Each row of the table is one of 19 point defects in crystals that contain sulfur. The columns give the maximum gap near the Fermi level and defect formation energy. These are results of PBE+D3(BJ) calculations in GPAW.

| crystal | crystal structure | defect | max. gap near the Fermi level (eV) | defect formation energy (eV) |
|---|---|---|---|---|
| CuBiSCl2 | Cmcm | S interstitial, cell of 31 atoms | 0.9 | 1.1 |
| W2Mo2Se5S3 | Pm | Se vacancy (site 2 of 5), cell of 23 atoms | 0.2 | 3.1 |
| In4TeSe2S | P3m1 | Se-on-In antisite (site 3 of 4), cell of 32 atoms | 0.4 | 1.3 |
| Mo2TeSeS2 | P3m1 | Se-on-S antisite (site 1 of 2), −3% biaxial strain in the (0001) plane, cell of 24 atoms | 0.5 | 0.6 |
| In4Se3S | P3m1 | In vacancy (site 1 of 4), cell of 31 atoms | 0.2 | 2.8 |
| MoS2 | R3m | S vacancy (site 1 of 2), +1.5% biaxial strain in the (0001) plane, cell of 35 atoms | 0.3 | 1.8 |
| WMo3S8 | Imm2 | S interstitial, cell of 25 atoms | 0.4 | 2.8 |
| Al4Se3S | P3m1 | Al vacancy (site 1 of 4), cell of 31 atoms | 0.7 | 2.7 |
| SnS2 | P6_3mc | S vacancy (site 2 of 2), cell of 23 atoms | 0.5 | 1.9 |
| GaS | P6_3/mmc | Ga vacancy, cell of 31 atoms | 0.8 | 3.6 |
| ZrHfSe2S2 | P3m1 | S interstitial, cell of 25 atoms | 0.5 | 1.1 |
| Mo4SeS7 | Cm | S vacancy (site 4 of 7), cell of 23 atoms | 0.2 | 3.4 |
| Zr2Hf2Se7S | Pm | Hf vacancy (next to 1 S and 5 Se), cell of 23 atoms | 0.6 | 6.5 |
| GaIn3Se2S2 | P3m1 | S-on-Se antisite (site 2 of 2), cell of 32 atoms | 0.5 | −0.3 |
| HfSeS | P3m1 | S vacancy, +1.5% biaxial strain in the (0001) plane, cell of 26 atoms | 1.0 | 4.1 |
| WMoSe2S2 | P3m1 | Mo-on-W antisite, cell of 24 atoms | 0.7 | −0.3 |
| MoSeS | P-6m2 | H interstitial, cell of 25 atoms | 0.5 | 0.9 |
| W3MoS8 | P-6m2 | Mo-on-W antisite (site 1 of 2), cell of 48 atoms | 0.8 | −0.2 |
| WMo2Se3S3 | Cm | Mo vacancy (next to 2 S and 4 Se), cell of 26 atoms | 0.5 | 6.0 |

Take the 3 crystals that contain hafnium. Their defect formation energies average 3.9 eV. The remaining crystals average 1.9 eV. There is no clear link between the defect formation energy and the maximum gap near the Fermi level in this set.

We consider neutral defects only. The defect energies refer to exchange of atoms with the pure elements.